Calculated values of density and volume per atom across crystals of space group P4/mmm

Using PBE as implemented in the unnamed plane-wave code, we computed the density and volume per atom of 11 crystals of space group P4/mmm. The table below summarizes these values.

```
crystal  density (g/cm³)  volume per atom (Å³)
Be3ReH              6.94                 10.25
MgCdSe              4.03                 29.61
MgSnO2              5.25                 13.84
LiH                 0.42                 15.78
AlRu3B2             5.52                 17.63
Ca2AlO              1.91                 26.77
Al3GaIr             5.20                 21.91
Y2MgC2              3.10                 24.20
Ga2SbP3             5.40                 18.16
TaW2Ge3             9.53                 22.25
Cd6Te               7.31                 26.02
```

The volume per atom ranges from 10.25 Å³ for Be3ReH up to 29.61 Å³ for MgCdSe. No clear connection between the density and the volume per atom emerges from these values. Density equals mean atomic mass over volume per atom, and when these are given in u and Å³ the conversion factor to g/cm³ is 1.6605.